**Computed distance to the site's neighbours and maximum gap near the Fermi level of oxygen-doped crystals**

We calculated the distance to the site's neighbours and maximum gap near the Fermi level of 7 oxygen-doped crystals with PBEsol, using VASP 6.6.1, and collected the results in the table below.

| crystal | crystal structure | defect | mean distance to neighbours (Å) | max. gap near the Fermi level (eV) |
|---|---|---|---|---|
| GaAlN2 | P3m1 | O-doped, −2% biaxial strain in the (0001) plane, cell of 36 atoms | 1.9679 | 2.461 |
| Sc3Al2N5 | R-3m | O-doped, cell of 40 atoms | 2.2022 | 0.485 |
| Si3Sn3N8 | P-6 | O-doped, cell of 28 atoms | 1.8117 | 1.003 |
| Sc4InN5 | R-3m | O-doped, cell of 30 atoms | 2.3195 | 0.446 |
| Y2GaN3 | P3m1 | O-doped, cell of 24 atoms | 2.2525 | 0.742 |
| Ga3InN4 | P3m1 | O-doped, cell of 32 atoms | 2.0989 | 0.612 |
| YSc2AlN4 | Cm | O-doped, cell of 32 atoms | 2.2923 | 0.413 |

Broadly speaking, the crystals whose maximum gap near the Fermi level is larger are the ones whose distance to the site's neighbours is smaller. For O-doped GaAlN2 against O-doped Si3Sn3N8 it works the other way: the larger maximum gap near the Fermi level belongs to O-doped GaAlN2 (2.461 eV against 1.003 eV), but the distance to the site's neighbours of O-doped GaAlN2 is larger (1.9679 Å against 1.8117 Å). Among the 3 crystals that contain scandium, the mean maximum gap near the Fermi level comes to 0.448 eV. The other crystals reach a mean of 1.204 eV.